Data brief: density of states near the Fermi level and Fermi velocity of crystals that contain copper

Below are density of states near the Fermi level and Fermi velocity of 14 crystals that contain copper. None of the values is measured. They were computed in VASP 6.6.1 with PBEsol. The geometries are PBE-relaxed. The mean atomic mass is not a calculated result. It follows from the formula.

```
crystal   structure  mean atomic mass (u)  DOS within 0.2 eV of the Fermi level (states/eV per atom)  mean Fermi velocity (×10⁵ m/s)
Al2CuRu      P4/mmm                  54.6                                                      0.308                             6.5
TiCu      CsCl type                  55.7                                                      1.917                             1.9
AlCu           R-3m                  45.3                                                      0.312                             9.8
Al2Cu     CdI2 type                  39.2                                                      0.249                            10.1
ScCu      CsCl type                  54.3                                                      0.700                             4.8
ScCu3        I4/mmm                  58.9                                                      0.478                             5.0
CdCu2Sn       P-6m2                  89.6                                                      0.467                             9.5
AlCu3    Cu3Au type                  54.4                                                      0.303                            10.5
ZnCu      CsCl type                  64.5                                                      0.253                            12.8
Ti2AlCu        Pmmm                  46.6                                                      1.021                             3.0
Al3Cu    Cu3Au type                  36.1                                                      0.354                            12.9
AlCu      CsCl type                  45.3                                                      0.342                             9.0
LiCu3        I4/mmm                  49.4                                                      0.311                             8.8
MgCu2        I4/mmm                  50.5                                                      0.316                            10.5
```

Sorting by density of states near the Fermi level roughly reverses the order by Fermi velocity. The crystals with a higher density of states near the Fermi level mostly show a lower Fermi velocity. Not every pair fits. For Al3Cu, the density of states near the Fermi level is 0.354 states/eV per atom, higher than the 0.308 states/eV per atom of Al2CuRu. Its Fermi velocity of 12.9 ×10⁵ m/s is higher than the 6.5 ×10⁵ m/s of Al2CuRu.